## Survey of formation energy and density of states near the Fermi level in crystals that contain niobium

This table brings together the formation energy and density of states near the Fermi level of 13 crystals that contain niobium. The numbers come from calculations with PBE in GPAW. Mean atomic masses are included for reference. They come from the formulas, not from the calculations.

\begin{tabular}{lrrr}
\hline
crystal & formation energy (eV/atom) & DOS within 0.2 eV of the Fermi level (states/eV per atom) & mean atomic mass (u) \\
\hline
NbAg3 (Cu3Au type) & 0.5698 & 2.21 & 104 \\
Nb2MoN3 (P-3m1) & -0.6792 & 0.57 & 54 \\
NbCrAlC (P6\_3mc) & -0.3475 & 0.57 & 46 \\
Nb3Mo4 (C2/m) & -0.1173 & 0.54 & 95 \\
TaNbCN (Imm2) & -0.7271 & 0.53 & 75 \\
TaNbMo2P4 (P3m1) & -0.8242 & 0.46 & 74 \\
HfNb3N4 (Pm-3m) & -1.1664 & 0.45 & 64 \\
ZrTiNbN3 (I4mm) & -1.4619 & 0.44 & 46 \\
HfNb3N4 (Imm2) & -1.2561 & 0.35 & 64 \\
NbSi3C4 (P3m1) & -0.0474 & 0.32 & 28 \\
ZrNb2C3 (P-3m1) & -0.7547 & 0.32 & 52 \\
BaZrNbPbO6 (P4mm) & -2.6178 & 0.28 & 62 \\
NbInS2O2 (Cmmm) & -1.3161 & 0.26 & 51 \\
\hline
\end{tabular}

There is a general tendency for a higher formation energy to come with a higher density of states near the Fermi level, with some exceptions. Compare TaNbMo2P4 with NbSi3C4: the density of states near the Fermi level is higher for TaNbMo2P4 (0.46 states/eV per atom against 0.32 states/eV per atom), while the formation energy is lower (-0.8242 eV/atom against -0.0474 eV/atom).